# Computed maximum atomic spin moment and density of states near the Fermi level for crystals that contain molybdenum

For 9 crystals that contain molybdenum I ran LDA calculations in VASP to get the maximum atomic spin moment and density of states near the Fermi level. The values are in the table. The structures are not relaxed at this level. I took them from a PBEsol relaxation done beforehand. I took the mean atomic mass from the formula, not from the calculations.

```
crystal     structure  max. spin moment of an atom (μB)  DOS within 0.2 eV of the Fermi level (states/eV per atom)  mean atomic mass (u)
TiCo4Mo         F-43m                             0.000                                                        1.8                  63.3
AlCo4Mo         F-43m                             0.001                                                        1.4                  59.8
CoAgMo6          Pm-3                             0.048                                                        1.2                  92.8
Co6WMo          P-6m2                             0.163                                                        1.0                  79.2
ZrIrMo2Si4         Pm                             0.307                                                        0.8                  73.5
MnMoB8           P2/m                             0.520                                                        0.2                  23.7
Cd2MoSiO6       Fm-3m                             0.805                                                        0.4                  44.5
Co2NiMo2       I4/mmm                             0.933                                                        1.2                  73.7
BaMoS3       P6_3/mmc                             0.995                                                        0.5                  65.9
```

I see a tendency for the density of states near the Fermi level to be lower where the maximum atomic spin moment is larger. Co2NiMo2 and ZrIrMo2Si4 do not fit the trend: maximum atomic spin moment 0.933 μB against 0.307 μB, yet density of states near the Fermi level 1.2 states/eV per atom against 0.8 states/eV per atom, so the density of states near the Fermi level of Co2NiMo2 is higher.

Mean maximum atomic spin moment: 0.229 μB over the 5 crystals that contain cobalt, 0.657 μB over all others. The maximum atomic spin moment runs from 0.000 μB for TiCo4Mo up to 0.995 μB for BaMoS3.